# Mean nearest-neighbour distance and maximum zone-centre phonon frequency without LO shift across a set of crystals of space group P4/m

For 7 crystals of space group P4/m, the table gives mean nearest-neighbour distance and maximum zone-centre phonon frequency without LO shift as calculated with PBE in the unnamed plane-wave code. The mean atomic mass needs no calculation of the crystal, since the formula fixes it.

| crystal | mean atomic mass (u) | mean nearest-neighbour distance (Å) | max. phonon at Γ, no LO shift (cm⁻¹) |
|---|---|---|---|
| La4InSnPb4 | 161.8 | 3.19 | 128.47 |
| La4InSi4Sn | 90.2 | 2.83 | 368.77 |
| Zn4GaNi5 | 62.5 | 2.49 | 239.99 |
| TaNbAg2O6 | 58.6 | 2.12 | 822.81 |
| Al5CoNi4 | 42.9 | 2.49 | 351.73 |
| Na2TaNbO6 | 41.6 | 2.10 | 865.40 |
| Li2TaNbO6 | 38.4 | 2.06 | 854.59 |

Crystals with a larger mean nearest-neighbour distance mostly have a higher mean atomic mass as well, though not without exceptions. Al5CoNi4 runs against this: its mean nearest-neighbour distance is larger than that of TaNbAg2O6 (2.49 Å against 2.12 Å), yet its mean atomic mass, 42.9 u, is lower than the 58.6 u of TaNbAg2O6. At the top of the range, La4InSnPb4 reaches a mean nearest-neighbour distance of 3.19 Å. At the bottom stands Li2TaNbO6 with 2.06 Å.